Results for films with (11-20) faces: electron affinity, ionisation energy and band gap

We calculated the electron affinity, ionisation energy and band gap of 13 films with (11-20) faces with HSE06, using VASP. The results are collected in the table. Structure relaxation had been done in advance, with PBEsol.

```
crystal	crystal structure	film	electron affinity (eV)	ionisation energy (eV)	band gap (eV)
MgSnO3(11-20)	R-3	10.6 Å	5.038	7.91	2.9
AlInAs2(11-20)	R3m	8.3 Å	3.770	5.56	1.8
AlGaSbP(11-20)	P3m1	12.3 Å	3.715	5.11	1.4
In2AsP(11-20)	R3m	8.4 Å	3.657	5.43	1.8
In3SbP2(11-20)	P3m1	8.6 Å	3.632	5.31	1.7
CaCd2As2(11-20)	P-3m1	8.7 Å	3.449	4.52	1.1
Al2BiAs(11-20)	R3m	4.2 Å	3.317	5.45	2.1
In3As2P(11-20)	P3m1	4.3 Å	3.302	5.56	2.3
MgZn2S3(11-20)	P3m1	3.9 Å	2.811	6.87	4.1
CaMgTe2(11-20)	P3m1	7.1 Å	2.580	5.82	3.2
Sc3C2F(11-20)	P-3m1	9.9 Å	2.317	3.59	1.3
NaLi5P2(11-20)	P3m1	6.5 Å	2.236	3.78	1.5
Sr2IN(11-20)	R-3m	7.9 Å	1.628	3.27	1.6
```

Crystals with a larger band gap mostly had a higher ionisation energy as well, though not in every case. Sr2IN(11-20) and CaCd2As2(11-20) went against the tendency. The band gap was larger for Sr2IN(11-20) (1.6 eV) than for CaCd2As2(11-20) (1.1 eV), while the ionisation energy of Sr2IN(11-20) (3.27 eV) was lower than that of CaCd2As2(11-20) (4.52 eV).